## Effective electron mass and minimum direct gap of crystals of four elements

The table below gives the effective electron mass and minimum direct gap of 9 crystals of four elements. All values were obtained from PBE+D3 calculations carried out in SIESTA. The geometries were taken from earlier relaxations performed with PBE+D3(BJ).

| crystal | structure | electron mass (mₑ) | minimum direct gap (eV) |
|---|---|---|---|
| K4PbTeC | R3m | 1.66 | 0.966 |
| Ga5InSe4S2 | Cm | 0.13 | 0.911 |
| Ga3In3Se4S2 | Cm | 0.11 | 0.651 |
| K4PbSeC | R3m | 1.83 | 0.993 |
| K4PbCS | R3m | 1.86 | 1.022 |
| Ga8Te3Se3S2 | Pm | 0.14 | 0.590 |
| GaInSeS | P3m1 | 0.13 | 0.724 |
| Ga4TeSe2S | R3m | 0.11 | 0.620 |
| BiSbSe2I2 | Pmn2_1 | 0.26 | 1.384 |

Averaged over the 3 crystals that contain lead, the effective electron mass is 1.78 mₑ. For the other crystals the mean is 0.15 mₑ. Crystals with a larger minimum direct gap generally have a larger effective electron mass as well. Ga3In3Se4S2 and Ga8Te3Se3S2 depart from this pattern: with 0.651 eV against 0.590 eV, Ga3In3Se4S2 has the larger minimum direct gap, yet its effective electron mass of 0.11 mₑ is smaller than the 0.14 mₑ found for Ga8Te3Se3S2.